# Computed defect formation energy, density of states near the Fermi level, maximum shift of a host atom and outward shift of the neighbours for silicon vacancies

For 11 silicon vacancies we calculated the defect formation energy, density of states near the Fermi level, maximum shift of a host atom and outward shift of the neighbours with PBEsol, using the unnamed code. The results are collected in the table below.

```
crystal     crystal structure                                                            defect  defect formation energy (eV)  DOS within 0.4 eV of the Fermi level (states/eV per atom)  max. shift of a host atom (Å)  mean outward shift of neighbours (Å)
ThRhSi3                  I4mm                        Si vacancy (5-fold site), cell of 24 atoms                         2.059                                                        0.4                           0.18                                 -0.14
W2MoSi5Ge                  Cm         Si vacancy (next to 1 Mo, 5 Si and 4 W), cell of 26 atoms                         3.069                                                        0.4                           0.14                                 -0.01
TiSi                     Cmmm                                      Si vacancy, cell of 31 atoms                         1.039                                                        0.7                           0.06                                 -0.01
Ba2SrSi6                  P-1                        Si vacancy (site 1 of 3), cell of 35 atoms                         1.053                                                        0.4                           0.29                                 -0.18
Si7C                     C2/m                        Si vacancy (site 5 of 7), cell of 31 atoms                         2.121                                                        0.2                           2.07                                 -0.53
ThSi                 P6_3/mmc                                      Si vacancy, cell of 31 atoms                         1.741                                                        0.6                           0.15                                 -0.09
TiNb2MoSi8               C222  Si vacancy (next to 1 Mo, 2 Nb, 9 Si and 2 Ti), cell of 23 atoms                         2.026                                                        0.4                           0.11                                 -0.03
Si3C                       Pm                        Si vacancy (site 2 of 9), cell of 23 atoms                         0.435                                                        0.2                           1.14                                 -0.50
VW4Si7Ge3                  Cm                        Si vacancy (site 4 of 7), cell of 29 atoms                         2.964                                                        0.4                           0.14                                 -0.01
W3MoSi8                  P2/m                        Si vacancy (site 1 of 4), cell of 23 atoms                         3.063                                                        0.4                           0.12                                 -0.03
Ti2NiPtSi2             Pmn2_1        Si vacancy (next to 3 Ni, 1 Pt and 5 Ti), cell of 23 atoms                         3.942                                                        0.7                           0.18                                 -0.07
```

A larger maximum shift of a host atom is, on the whole, accompanied by a smaller outward shift of the neighbours. This tendency is not without exceptions. The Si vacancy in W2MoSi5Ge has a larger maximum shift of a host atom than the Si vacancy in TiNb2MoSi8 (0.14 Å against 0.11 Å), yet its outward shift of the neighbours is larger (-0.01 Å against -0.03 Å).